# Calculated bulk modulus and shear modulus for crystals that contain silicon

Calculated with SevenNet-0 in SevenNet: bulk modulus and shear modulus of 16 crystals that contain silicon.

| crystal | structure | bulk modulus (GPa) | shear modulus (GPa) |
|---|---|---|---|
| SiGeO4 | Pmmm | 252.96 | 151.15 |
| Al2GaInSiO8 | Cm | 154.51 | 69.39 |
| NbW2Si6 | Fmmm | 203.98 | 62.45 |
| VW3Si7Ge | Imm2 | 199.96 | 62.20 |
| ZrHfSi2 | Pmc2_1 | 144.45 | 59.31 |
| TaW3Si7Ge | Imm2 | 192.67 | 58.75 |
| ZnSiO3 | R-3 | 180.30 | 52.77 |
| Co5Ni3Si3Ge5 | Pm | 161.36 | 44.75 |
| SiO2 | P3_121 | 34.57 | 43.34 |
| Mg3Ni4Si3 | Pm | 106.61 | 38.11 |
| Ru2SiGe | P2_1 | 95.11 | 35.21 |
| Ni2SiGe | P2_1/m | 146.61 | 34.59 |
| LaTaSiGeO8 | I-4m2 | 162.17 | 30.60 |
| LaNiHgSi | Cmmm | 81.27 | 27.19 |
| FeCoNi2Si8 | Cm | 144.25 | 18.17 |
| Ba2Si3Ge | P-1 | 40.09 | 13.59 |

Mostly, the bulk modulus is higher in crystals whose shear modulus is higher. Against the trend, SiO2 has a higher shear modulus than FeCoNi2Si8, 43.34 GPa against 18.17 GPa, and a bulk modulus that is lower, 34.57 GPa against 144.25 GPa.